# Gap between filled and empty levels and maximum atomic spin moment of point defects in crystals that contain aluminium

This table contains calculated values of gap between filled and empty levels and maximum atomic spin moment for 11 point defects in crystals that contain aluminium. All calculations were done in VASP using PBE+D3(BJ). Before the calculations, the structures were relaxed using PBEsol.

| crystal | crystal structure | defect | gap between filled and empty levels (eV) | max. spin moment of an atom (μB) |
|---|---|---|---|---|
| Al3GaO6 | Cm | far pair of N dopants, cell of 30 atoms | 1.074 | 0.55 |
| AlGaO3 | Cc | N-doped, cell of 40 atoms | 1.026 | 0.55 |
| AlInO3 | P6_3/mmc | Al vacancy, cell of 29 atoms | 0.000 | 0.46 |
| AlGa2InO6 | R3 | In vacancy, cell of 39 atoms | 0.034 | 0.41 |
| Al2GaInO6 | R3 | Al vacancy (site 1 of 2), cell of 39 atoms | 0.000 | 0.34 |
| GaAlN2 | Pmc2_1 | H interstitial, cell of 33 atoms | 0.801 | 0.28 |
| Al2H2SO3 | – | Al vacancy (4-fold site), sheet, cell of 31 atoms | 0.140 | 0.21 |
| AlB2N3 | I-4m2 | Cd-doped, cell of 30 atoms | 0.000 | 0.11 |
| Cs2AlAgCl6 | Fm-3m | Cs vacancy, cell of 39 atoms | 0.000 | 0.11 |
| AlN | wurtzite | N vacancy, +2.4% biaxial strain in the (0001) plane, cell of 47 atoms | 0.000 | 0.05 |
| Al2GaP3 | P3m1 | P-on-Ga antisite, cell of 24 atoms | 0.000 | 0.00 |

Averaged over the 6 crystals that contain oxygen, the maximum atomic spin moment is 0.42 μB, compared with 0.11 μB for the remaining crystals. A larger gap between filled and empty levels usually goes together with a larger maximum atomic spin moment in this table. One exception is the Al vacancy in Al2H2SO3. Its gap between filled and empty levels is larger than that of the Al vacancy in AlInO3 (0.140 eV against 0.000 eV), but its maximum atomic spin moment, 0.21 μB, is smaller than that of the Al vacancy in AlInO3, 0.46 μB. The H interstitial in GaAlN2 and the In vacancy in AlGa2InO6 also deviate from the trend: the H interstitial in GaAlN2 has the larger gap between filled and empty levels (0.801 eV against 0.034 eV), but its maximum atomic spin moment is smaller (0.28 μB against 0.41 μB).